### Data for crystals with the wurtzite structure: lattice parameter a, c/a ratio and density

The table below lists the lattice parameter a, c/a ratio and density of 11 crystals with the wurtzite structure, as calculated with PBEsol in the unnamed code.

```
crystal  a (Å)    c/a  density (g/cm³)
InP      4.149  1.642             4.77
CdS      4.124  1.626             4.86
InSb     4.597  1.646             5.67
AlN      3.114  1.600             3.25
SiGe     3.900  1.652             3.94
ZnS      3.782  1.641             4.21
CuI      4.187  1.647             6.04
ZnO      3.230  1.615             5.74
BeO      2.693  1.624             3.02
GaAs     3.988  1.649             5.30
CdSe     4.302  1.632             5.65
```

InSb is found to have the largest lattice parameter a in the table (4.597 Å), while BeO has the smallest (2.693 Å). As a rule, the crystals with the larger lattice parameter a are also those with the higher density.

This does not hold for InP and ZnO. The lattice parameter a of InP is larger (4.149 Å against 3.230 Å), but its density is lower (4.77 g/cm³ against 5.74 g/cm³). The lattice parameter a is nearly the same for InP and CuI, at 4.149 Å and 4.187 Å. Their density, however, is 4.77 g/cm³ and 6.04 g/cm³.